Below are 15 crystals of space group P4/mmm with their elastic constant C44 and shear modulus. The values come from calculations with PET-OMAD-S, run in UPET. Mean atomic mass is fixed by the formula. It is not an output of the calculations.

```
crystal	C44 (GPa)	mean atomic mass (u)	shear modulus (GPa)
NbWSi4	150.1	64.85	135.50
Cs2InAuCl6	8.8	79.03	12.39
Zn2Sn2TeSe3	17.6	91.59	25.83
LiMgPt6	111.0	150.22	87.13
Zn2SeS	41.4	60.45	42.79
Y2InPdGe4	19.4	86.20	23.71
Co2IrSi3	78.6	65.72	53.62
Ag6AsP	32.3	94.14	29.22
TiRu2Mo	116.9	86.49	104.46
HfAlC2	73.2	57.37	109.37
ZrAlC2	72.5	35.56	105.06
Mg2PbPBr3	15.7	75.21	22.82
GaPt6Bi	49.0	181.15	44.48
ZnPt	80.1	130.23	67.16
Ti6AlInC2	72.0	45.30	85.80
```

The elastic constant C44 ranges from 8.8 GPa for Cs2InAuCl6 to 150.1 GPa for NbWSi4. The elastic constant C44 and the shear modulus tend to rise together. A higher elastic constant C44 mostly goes with a higher shear modulus.

The tendency does not hold for LiMgPt6 and HfAlC2. The elastic constant C44 of LiMgPt6 is higher (111.0 GPa, against 73.2 GPa for HfAlC2). Its shear modulus is lower (87.13 GPa, against 109.37 GPa). Split the table into the 3 crystals that contain indium and the rest. The mean elastic constant C44 is 33.4 GPa for the first group and 69.9 GPa for the second.